# Computed density of states near the Fermi level, defect formation energy, outward shift of the neighbours and maximum shift of a host atom of selected silicon vacancies in crystals that contain silicon

The table below lists the density of states near the Fermi level, defect formation energy, outward shift of the neighbours and maximum shift of a host atom of 11 silicon vacancies in crystals that contain silicon, as calculated with PBE in VASP.

\begin{tabular}{lrrrrrr}
\hline
crystal & crystal structure & defect & DOS within 0.4 eV of the Fermi level (states/eV per atom) & defect formation energy (eV) & mean outward shift of neighbours (Å) & max. shift of a host atom (Å) \\
\hline
Si3Sn & P-6m2 & Si vacancy (next to 1 Si and 3 Sn), cell of 31 atoms & 0.2 & 1.0 & -0.318 & 0.478 \\
Nb5Si3 & P6\_3/mcm & Si vacancy, cell of 31 atoms & 0.7 & 2.2 & 0.007 & 0.270 \\
TaSiC2 & P3m1 & Si vacancy (site 1 of 2), +1.5\% biaxial strain in the (0001) plane, cell of 31 atoms & 0.4 & 5.5 & 0.224 & 0.269 \\
Ti3IrSi4 & Pm & Si vacancy (site 4 of 4), cell of 31 atoms & 0.6 & 1.5 & -0.037 & 0.200 \\
Ca3LaSi8 & P-4m2 & Si vacancy (site 1 of 4), cell of 23 atoms & 0.3 & 0.6 & -0.106 & 0.156 \\
CoNiSi2As2 & R3m & Si vacancy (next to 6 As, 3 Co and 1 Ni), cell of 23 atoms & 0.5 & 0.1 & -0.005 & 0.137 \\
TaW3Si8 & Pmmm & Si vacancy (next to 5 Si, 2 Ta and 3 W), cell of 23 atoms & 0.4 & 2.7 & -0.017 & 0.102 \\
PdSi & Pnma & Si vacancy, cell of 31 atoms & 0.3 & -0.3 & 0.007 & 0.101 \\
CoNi3Si8 & I4/mmm & Si vacancy, cell of 23 atoms & 0.3 & 1.4 & 0.015 & 0.069 \\
CoSi2 & I4/mmm & Si vacancy, −1.2\% biaxial strain in the (001) plane, cell of 23 atoms & 0.4 & 2.4 & -0.018 & 0.047 \\
Mo3Si & Pm-3n & Si vacancy, cell of 31 atoms & 0.5 & 3.4 & -0.028 & 0.029 \\
\hline
\end{tabular}

For this set of crystals, knowing the outward shift of the neighbours gives little indication of the defect formation energy. At the upper end of the outward shift of the neighbours values stands the Si vacancy in TaSiC2, with 0.224 Å. At the lower end stands the Si vacancy in Si3Sn, with -0.318 Å.

Only neutral defects are treated, and the energies assume that atoms are exchanged with the pure elements.